# Calculated defect formation energy and maximum gap near the Fermi level for magnesium vacancies

The defect formation energy and maximum gap near the Fermi level of 8 magnesium vacancies were computed in GPAW 26.7.0 at the LDA level and are listed here.

<table>
<tr><th>crystal</th><th>crystal structure</th><th>defect</th><th>defect formation energy (eV)</th><th>max. gap near the Fermi level (eV)</th></tr>
<tr><td>MgHgSe2</td><td>Cm</td><td>Mg vacancy, +2% biaxial strain in the (10-10) plane, cell of 35 atoms</td><td>4.6</td><td>0.28</td></tr>
<tr><td>MgSn2O4</td><td>Imma</td><td>Mg vacancy, cell of 27 atoms</td><td>4.2</td><td>0.74</td></tr>
<tr><td>MgCdTe2</td><td>P3m1</td><td>Mg vacancy, cell of 35 atoms</td><td>3.8</td><td>1.20</td></tr>
<tr><td>KMgSb</td><td>P4/nmm</td><td>Mg vacancy, cell of 23 atoms</td><td>2.5</td><td>1.27</td></tr>
<tr><td>Mg2SiSnN4</td><td>I-4</td><td>Mg vacancy (site 1 of 2), cell of 31 atoms</td><td>6.2</td><td>1.28</td></tr>
<tr><td>MgZnO2</td><td>C2/m</td><td>Mg vacancy (site 2 of 2), cell of 31 atoms</td><td>8.6</td><td>1.94</td></tr>
<tr><td>Mg2SiGeN4</td><td>P2_1</td><td>Mg vacancy (site 1 of 2), cell of 31 atoms</td><td>6.9</td><td>3.06</td></tr>
<tr><td>MgSiO3</td><td>Pnma</td><td>Mg vacancy, cell of 39 atoms</td><td>8.8</td><td>6.05</td></tr>
</table>

At 6.05 eV, the maximum gap near the Fermi level of the Mg vacancy in MgSiO3 is the largest in the set, and at 0.28 eV, that of the Mg vacancy in MgHgSe2 is the smallest. Crystals with a higher defect formation energy mostly have a larger maximum gap near the Fermi level as well. The Mg vacancy in MgHgSe2 and the Mg vacancy in KMgSb run against this tendency: the Mg vacancy in MgHgSe2 has the higher defect formation energy (4.6 eV against 2.5 eV), yet its maximum gap near the Fermi level is smaller, 0.28 eV against 1.27 eV. The 3 crystals that contain silicon have a mean maximum gap near the Fermi level of 3.46 eV, the others one of 1.09 eV.